Below are effective electron mass, density and mean nearest-neighbour distance of 7 crystals that contain oxygen, calculated with rSCAN using GPAW.

```
crystal               electron mass (mₑ)  density (g/cm³)  mean nearest-neighbour distance (Å)
Ba2MgTeO6 (Fm-3m)                  0.371              6.5                                 2.14
LuYSi2O7 (C2)                      0.513              5.1                                 1.74
Ba4Zr2HfTiO12 (I4mm)               0.718              6.7                                 2.22
YInSi2O7 (C2)                      0.474              4.5                                 1.73
ZrAl2PbO6 (I-42m)                  0.971              7.2                                 1.99
Ba2ZrTiO6 (P4mm)                   0.679              6.1                                 2.14
YScSi2O7 (C2)                      1.927              3.8                                 1.73
```

At the top of the range in density stands ZrAl2PbO6 with 7.2 g/cm³. At the bottom stands YScSi2O7 with 3.8 g/cm³. As a rule, the entries with a higher density are also those with a larger mean nearest-neighbour distance. The trend does not hold for ZrAl2PbO6 and Ba2MgTeO6. Although the density of ZrAl2PbO6 is higher (7.2 g/cm³ versus 6.5 g/cm³), its mean nearest-neighbour distance is smaller (1.99 Å versus 2.14 Å). The mean density is 4.5 g/cm³ among the 3 crystals that contain silicon and 6.6 g/cm³ among the others.